We calculate the longitudinal speed of sound, elastic constant C11 and elastic constant C12 of 11 crystals of space group P6/mmm with PET-OMat-S in UPET 0.3.1, and the following table reports the results.

```
crystal    longitudinal speed of sound (km/s)  C11 (GPa)  C12 (GPa)
ThZn2                                     3.6      135.4         47
YbPt5                                     4.1      278.1        145
CaZrCo10                                  4.9      163.9        137
YRu3Sn2                                   4.9      186.0        103
LaYAl4Rh6                                 5.5      226.4         68
YCo6Ge6                                   5.7      263.6         91
ScCo3P2                                   6.9      281.6         97
ZrFe6Si6                                  7.0      282.5        153
TiFe6Si6                                  7.1      273.4        157
WO3                                       7.2      362.2         84
NbB2                                      8.9      563.9         88
```

NbB2 shows the highest elastic constant C11 in the table (563.9 GPa), while ThZn2 shows the lowest (135.4 GPa). A higher longitudinal speed of sound tends to go with a higher elastic constant C11 in this table. One exception concerns LaYAl4Rh6 and YbPt5: LaYAl4Rh6 has the higher longitudinal speed of sound, 5.5 km/s compared with 4.1 km/s, but its elastic constant C11, 226.4 GPa, is lower than the 278.1 GPa of YbPt5. Another exception involves TiFe6Si6 and ScCo3P2. Although TiFe6Si6 has the higher longitudinal speed of sound of the two, 7.1 km/s compared with 6.9 km/s, its elastic constant C11 (273.4 GPa) is lower than that of ScCo3P2 (281.6 GPa).